Calculated density of states near the Fermi level, density and volume per atom for crystals that contain selenium

The table listed the density of states near the Fermi level, density and volume per atom of 15 crystals that contain selenium, calculated with r2SCAN+rVV10 in VASP. The mean atomic mass listed for each crystal followed from its formula and was not computed.

<table>
<tr><th>crystal</th><th>DOS within 0.2 eV of the Fermi level (states/eV per atom)</th><th>mean atomic mass (u)</th><th>density (g/cm³)</th><th>volume per atom (Å³)</th></tr>
<tr><td>Ti2Se2C (I4/mmm)</td><td>0.384</td><td>53.1</td><td>4.52</td><td>19.50</td></tr>
<tr><td>CrSe2 (CdI2 type)</td><td>0.486</td><td>70.0</td><td>5.73</td><td>20.26</td></tr>
<tr><td>GeSe2 (CdI2 type)</td><td>0.124</td><td>76.9</td><td>5.54</td><td>23.05</td></tr>
<tr><td>Sc2GeTe2Se2 (R-3m)</td><td>0.686</td><td>82.2</td><td>4.73</td><td>28.88</td></tr>
<tr><td>Ti2TaSe6 (C2/m)</td><td>0.407</td><td>83.4</td><td>6.24</td><td>22.20</td></tr>
<tr><td>NbSe2 (R3m)</td><td>0.920</td><td>83.6</td><td>6.24</td><td>22.24</td></tr>
<tr><td>Ga2TeSe2 (R3m)</td><td>0.254</td><td>85.0</td><td>5.98</td><td>23.60</td></tr>
<tr><td>Cd4TeSeS2 (P4mm)</td><td>0.091</td><td>90.0</td><td>6.42</td><td>23.30</td></tr>
<tr><td>KTaSe3 (cubic perovskite)</td><td>0.379</td><td>91.4</td><td>5.83</td><td>26.02</td></tr>
<tr><td>GeTeSe (P3m1)</td><td>0.497</td><td>93.1</td><td>6.41</td><td>24.10</td></tr>
<tr><td>ZrHfSe4 (R-3m)</td><td>0.232</td><td>97.6</td><td>7.39</td><td>21.93</td></tr>
<tr><td>TaWSe3S (P3m1)</td><td>0.404</td><td>105.6</td><td>8.44</td><td>20.79</td></tr>
<tr><td>TaPt2Se4S2 (P3m1)</td><td>0.258</td><td>105.7</td><td>8.23</td><td>21.32</td></tr>
<tr><td>TaInSe2 (P-6m2)</td><td>0.368</td><td>113.4</td><td>8.03</td><td>23.47</td></tr>
<tr><td>Bi3Se4 (R-3m)</td><td>0.373</td><td>134.7</td><td>7.68</td><td>29.14</td></tr>
</table>

TaWSe3S showed the highest density in the table (8.44 g/cm³), while the lowest density, 4.52 g/cm³, was found for Ti2Se2C. The crystals with the higher density generally also had the higher mean atomic mass. An exception was TaWSe3S: its density of 8.44 g/cm³ was higher than the 7.68 g/cm³ of Bi3Se4, yet its mean atomic mass, 105.6 u, was lower than that of Bi3Se4, 134.7 u. The volume per atom was 29.14 Å³ for Bi3Se4 and 20.79 Å³ for TaWSe3S. This difference accounted for Bi3Se4 being the less dense crystal despite its heavier atoms. For the 3 crystals that contain sulfur, the mean density came to 7.70 g/cm³. The remaining crystals averaged 6.19 g/cm³.